### Crystals of space group P4/nmm and their calculated formation energy and bulk modulus

For 11 crystals of space group P4/nmm, the formation energy and bulk modulus were calculated with LDA, using SIESTA, and are collected in the table that follows.

```
crystal,formation energy (eV/atom),bulk modulus (GPa)
InBi,-0.01,41.72
RbLiSe,-1.35,27.24
LiInO2,-1.92,118.16
CoSiGe,-0.37,163.26
CsLiSe,-1.39,25.07
NaCuS,-0.81,67.70
ZrAg,-0.17,136.58
WO3,-2.54,213.26
KLiSe,-1.36,31.57
NaCuSe,-0.61,54.41
TaPd,-0.39,248.71
```

Among these crystals, InBi has the highest formation energy and WO3 the lowest. In this table, the bulk modulus and the formation energy show no clear relation to each other. The mean formation energy is -1.50 eV/atom among the 4 crystals that contain lithium and -0.70 eV/atom among the rest.